We calculate the formation energy, lattice parameter b and effective electron mass of 10 crystals of space group Pm with PBE+D3(BJ), using GPAW, and collect the results below. Some of these crystals exist only on paper, and calculations of this kind do not show whether all of them can be made.

```
crystal          formation energy (eV/atom)   b (Å)  electron mass (mₑ)
Sb4Se3SI4                             -0.50  4.0946               0.317
GaInSe2                               -0.52  3.8960               0.086
Al4Te2SeS                             -0.51  3.8669               0.496
Sc3SbTe3Se3                           -1.09  3.9969               0.845
ZrPtSe2S2                             -0.90  3.6646               0.507
LaVAs2Cl2                             -0.87  3.7544               0.596
Bi4Te3Se2S                            -0.29  4.2429               0.130
Al4Ga2In2Te3Se5                       -0.46  3.9328               0.168
MgSn5O6                               -1.42  3.2089               0.486
AlGaIn2Se2S2                          -0.62  3.8058               0.155
```

The formation energy ranges from -1.42 eV/atom for MgSn5O6 up to -0.29 eV/atom for Bi4Te3Se2S. A larger lattice parameter b usually goes with a higher formation energy in this set.

Compare Sc3SbTe3Se3 and Al4Te2SeS. The lattice parameter b of Sc3SbTe3Se3 is larger, 3.9969 Å against 3.8669 Å, yet its formation energy of -1.09 eV/atom is lower than the -0.51 eV/atom of Al4Te2SeS. Averaged over the 5 crystals that contain sulfur, the formation energy is -0.56 eV/atom. The other crystals average -0.87 eV/atom.